# Table of density of states near the Fermi level and work function: films with (11-20) faces

The table lists 7 films with (11-20) faces with their density of states near the Fermi level and work function, all calculated with WC in SIESTA 5.4.2. The crystal structures were relaxed beforehand with PBE, a different method from the one used for these values.

```
crystal,crystal structure,film,DOS within 0.2 eV of the Fermi level (states/eV per atom),work function (eV)
SrAu2(11-20),P6/mmm,4.8 Å,0.2,4.3
WN(11-20),WC type,14.3 Å,0.5,4.3
ZnCo3Si5(11-20),P3m1,7.6 Å,0.5,4.5
BaNa9(11-20),P-6m2,7.8 Å,0.5,1.7
Mn2BiSb(11-20),P-6m2,4.2 Å,0.6,4.4
TiNb3C2N2(11-20),P-6m2,4.6 Å,0.8,3.5
PdBi(11-20),NiAs type,6.5 Å,0.8,4.3
```

In this table the work function and the density of states near the Fermi level show no clear relation. Of the crystals in the table, ZnCo3Si5(11-20) has the largest work function, 4.5 eV, and BaNa9(11-20) the smallest, 1.7 eV.